## The net spin moment per atom, work function and density of states near the Fermi level of films that contain palladium as calculated

Using SIESTA with PBE, the net spin moment per atom, work function and density of states near the Fermi level were calculated for 15 films that contain palladium, and the table below presents them side by side. The structures used here were not relaxed with the same method but had been relaxed beforehand with PBEsol.

```
crystal          crystal structure                     film  net moment per atom (μB)  work function (eV)  DOS within 0.2 eV of the Fermi level (states/eV per atom)
Mn2NiPd(110)                     –   8 Å, Mn at the surface                     2.192               4.296                                                      0.545
Fe2PdPt(110)                  Pmmm                    4.3 Å                     1.741               4.803                                                      0.820
Co2Pd(0001)                      –  12 Å, Pd at the surface                     1.191               4.981                                                      0.869
Co3Pd(110)                    Pmmm                    4.1 Å                     1.461               4.853                                                      1.055
MnCrNiPd(110)                    –   8 Å, Cr at the surface                     2.099               4.231                                                      1.071
FeNi2Pd2Pt(100)                 C2                    6.5 Å                     0.927               5.065                                                      1.137
Co3Pd2(110)                 I4/mmm                    5.5 Å                     1.272               4.597                                                      1.167
CoNiPd(110)                   I4mm                    9.2 Å                     0.978               4.556                                                      1.215
Co2Pd3(001)                      –  10 Å, Co at the surface                     1.000               4.005                                                      1.249
NiAuPd2(110)                     –   8 Å, Au at the surface                     0.309               5.116                                                      1.347
Ni3PdPt2(100)                    –   8 Å, Pt at the surface                     0.494               5.208                                                      1.464
InNi6Pd(110)                     –   8 Å, In at the surface                     0.399               4.452                                                      1.508
CoNiPd2(110)                     –   8 Å, Co at the surface                     0.867               4.646                                                      1.622
Ni3PdPt(100)                     –   7 Å, Pt at the surface                     0.587               5.115                                                      1.690
Ni3Pd(110)                       –   8 Å, Pd at the surface                     0.613               4.960                                                      1.701
```

A general trend links the two properties, in that a higher density of states near the Fermi level usually comes with a smaller net spin moment per atom. A counterexample is provided by Ni3Pd(110), whose density of states near the Fermi level of 1.701 states/eV per atom is higher than the 1.347 states/eV per atom of NiAuPd2(110), while its net spin moment per atom (0.613 μB) is nevertheless larger than the 0.309 μB of NiAuPd2(110). Mn2NiPd(110) stands out with a net spin moment per atom of 2.192 μB, the largest in the table, while the net spin moment per atom of NiAuPd2(110), at 0.309 μB, is the smallest.